# Table of mean nearest-neighbour distance and band gap for sheets that contain antimony

For 17 sheets that contain antimony, the mean nearest-neighbour distance and band gap were calculated with PBEsol, using VASP, and are listed below.

\begin{tabular}{lrr}
\hline
crystal & mean nearest-neighbour distance (Å) & band gap (eV) \\
\hline
BiSbCl6 & 2.67 & 2.80 \\
SrSbSe3 & 2.64 & 1.30 \\
Bi4Sb4Te8SeS3 & 2.92 & 0.82 \\
Bi4Sb4Te8Se3S & 2.93 & 0.78 \\
Sb4Te5Se & 2.86 & 0.77 \\
Bi3SbTeSe5 & 2.86 & 0.69 \\
Sb2As2TeSeS4 & 2.51 & 0.55 \\
In2BiSbTe3Se3 & 2.77 & 0.51 \\
In3Sb3Te6SeS2 & 2.84 & 0.47 \\
Ga3Sb3Te2Se6S & 2.66 & 0.21 \\
CrSbS3 & 2.39 & 0.00 \\
AlSb & 2.79 & 0.00 \\
GeSnBi2Sb2Se8 & 2.78 & 0.00 \\
SbI2 & 3.27 & 0.00 \\
Sb4Te3S3 & 2.76 & 0.00 \\
LiSbSe2 & 2.67 & 0.00 \\
Ta4BiSb3Se16 & 2.61 & 0.00 \\
\hline
\end{tabular}

The mean nearest-neighbour distance and the band gap appear unrelated in these data.